Values of shear modulus and maximum zone-centre phonon frequency without LO shift are given for 19 crystals of three elements. All were calculated with PET-OMat-S in UPET.

| crystal | shear modulus (GPa) | max. phonon at Γ, no LO shift (cm⁻¹) |
|---|---|---|
| LiYTe2 (R3m) | 4 | 260.9 |
| ZrVSe4 (P4/mmm) | 9 | 185.3 |
| Au3PdSb (P2/m) | 11 | 163.5 |
| MnPtAs (half-Heusler) | 28 | 190.5 |
| AlCuAg (I4mm) | 29 | 241.5 |
| In5AsP4 (R3m) | 30 | 313.6 |
| Sr3SeS2 (P-3m1) | 30 | 247.2 |
| Li5ZrP3 (C2/c) | 30 | 442.6 |
| LaCo2Si (R-3m) | 32 | 370.8 |
| LiCuS (P4_2/mmc) | 33 | 467.2 |
| SrPtSi3 (I4mm) | 49 | 359.4 |
| PdPtSi2 (Pm) | 64 | 395.0 |
| ErHfC4 (Pmmm) | 74 | 942.8 |
| RuWN2 (Cc) | 82 | 744.2 |
| Al3RhIr2 (P4/mmm) | 102 | 398.1 |
| Mn3RuS8 (R-3) | 138 | 402.4 |
| Al4InN5 (R-3m) | 156 | 779.9 |
| TaNbN2 (Pmma) | 178 | 644.5 |
| TaNb5N6 (Pmm2) | 214 | 648.1 |

The highest shear modulus in the table belongs to TaNb5N6 (214 GPa), the lowest shear modulus to LiYTe2 (4 GPa). The table shows a tendency for the maximum zone-centre phonon frequency without LO shift to be higher in crystals whose shear modulus is higher. The tendency does not hold in every case. Compare SrPtSi3 and Li5ZrP3: the former has the higher shear modulus (49 GPa against 30 GPa), but its maximum zone-centre phonon frequency without LO shift is lower (359.4 cm⁻¹ against 442.6 cm⁻¹).